Computed density, lattice parameter a and band gap across crystals of space group P4

The table lists density, lattice parameter a and band gap for 7 crystals of space group P4, calculated with PBEsol in the unnamed plane-wave code.

| crystal | density (g/cm³) | a (Å) | band gap (eV) |
|---|---|---|---|
| W3MoO12 | 6.448 | 5.2237 | 0.73 |
| W3MoS12 | 4.464 | 5.7821 | 0.93 |
| CrWMoTeSe12 | 4.928 | 6.1471 | 0.00 |
| WMo3O12 | 5.116 | 5.1742 | 0.58 |
| WMo2TeO12 | 5.461 | 5.2408 | 0.65 |
| W3MoSe12 | 5.853 | 6.1630 | 0.39 |
| CrWMoTeO12 | 5.371 | 5.1148 | 0.20 |

Knowing the band gap of a crystal here says little about its density. Down one group, the band gap shows no steady trend: W3MoO12 0.73 eV, W3MoS12 0.93 eV, W3MoSe12 0.39 eV.

Measured band gaps are usually larger than those calculated with PBEsol.